## Computed maximum shift of a host atom and defect formation energy for point defects in crystals that contain iridium

Below are the calculated maximum shift of a host atom and defect formation energy of 8 point defects in crystals that contain iridium. All values come from MACE-MPA-0 calculations in MACE.

<table>
<tr><th>crystal</th><th>crystal structure</th><th>defect</th><th>max. shift of a host atom (Å)</th><th>defect formation energy (eV)</th></tr>
<tr><td>Ir3SnO8</td><td>P2/m</td><td>N interstitial, cell of 25 atoms</td><td>0.844</td><td>3.893</td></tr>
<tr><td>IrGeP</td><td>Pmn2_1</td><td>Ge-on-Ir antisite, cell of 24 atoms</td><td>0.155</td><td>2.222</td></tr>
<tr><td>RhIrO4</td><td>Cmmm</td><td>Ir vacancy, cell of 23 atoms</td><td>0.155</td><td>4.152</td></tr>
<tr><td>NiPd2IrGe2</td><td>P2_1/m</td><td>Ni-on-Ge antisite (next to 3 Ir, 1 Ni and 5 Pd), cell of 24 atoms</td><td>0.141</td><td>1.737</td></tr>
<tr><td>TiIrSi2</td><td>P2_1/m</td><td>Ti-on-Ir antisite, cell of 32 atoms</td><td>0.141</td><td>0.873</td></tr>
<tr><td>Al4CuIrRu2</td><td>Pmmm</td><td>Ir vacancy, cell of 31 atoms</td><td>0.116</td><td>1.816</td></tr>
<tr><td>PaIr3</td><td>P4/mmm</td><td>Pa-on-Ir antisite (site 2 of 2), +2.4% biaxial strain in the (001) plane, cell of 32 atoms</td><td>0.109</td><td>5.160</td></tr>
<tr><td>Co2Ir</td><td>CdI2 type</td><td>Co vacancy, cell of 26 atoms</td><td>0.036</td><td>1.856</td></tr>
</table>

For these crystals, the maximum shift of a host atom and the defect formation energy appear unrelated. The N interstitial in Ir3SnO8 shows the largest maximum shift of a host atom in the table, 0.844 Å, while the Co vacancy in Co2Ir shows the smallest, 0.036 Å. The defects carry no charge, and the pure elements serve as the reservoir for exchanged atoms in the energies.